# Crystals that contain yttrium, with calculated elastic constant C11, formation energy and elastic constant C12

This entry gives elastic constant C11, formation energy and elastic constant C12 for 8 crystals that contain yttrium. The values come from PBEsol calculations in VASP.

```
crystal   structure  C11 (GPa)  formation energy (eV/atom)  C12 (GPa)
NaYS2          R-3m        111                       -1.89      29.10
LiYS2         I-42d         33                       -1.65      32.27
LaYSi        I4/mmm         93                       -0.56      38.99
YScAs2       P4/mmm        155                       -1.45      75.87
YAlN2           R3m        206                       -1.28      86.83
YHfN2          R-3m        440                       -2.00     110.07
Y2ScAlN4      P-42m        181                       -1.46     117.69
YScIn2N4       P3m1        206                       -0.87     117.99
```

Formation energy ranges from -2.00 eV/atom for YHfN2 to -0.56 eV/atom for LaYSi. Sorting by elastic constant C12 does not put the formation energy in any clear order. Compare Y2ScAlN4 with YScIn2N4. Elastic constant C12: 117.69 GPa and 117.99 GPa, nearly the same. Formation energy: -1.46 eV/atom and -0.87 eV/atom, clearly different.